Crystals of space group P4/mmm that contain chlorine: minimum direct gap and elastic constant C33

Here are 11 crystals of space group P4/mmm that contain chlorine. We calculated their minimum direct gap and elastic constant C33 with PBEsol, using GPAW.

| crystal | minimum direct gap (eV) | C33 (GPa) |
|---|---|---|
| Cs2LiInCl6 | 1.26 | 22 |
| Rb2LiInCl6 | 1.42 | 25 |
| K2LiInCl6 | 1.65 | 28 |
| Rb4HCl3 | 3.45 | 37 |
| LiInTl2Cl6 | 1.65 | 37 |
| Cs2NaLaCl6 | 3.86 | 55 |
| CsGeI2Cl | 0.23 | 56 |
| NaLiCl2 | 5.47 | 63 |
| RbAgCl2 | 2.28 | 64 |
| NaAgCl2 | 3.28 | 72 |
| CsCuICl | 0.37 | 85 |

What about the minimum direct gap and the elastic constant C33? In this table I don't see a clear link between them. Average the minimum direct gap over the 3 crystals that contain sodium. You get 4.20 eV. Over the rest, 1.54 eV. Which crystal has the largest minimum direct gap? That's NaLiCl2, at 5.47 eV. The smallest belongs to CsGeI2Cl, at 0.23 eV.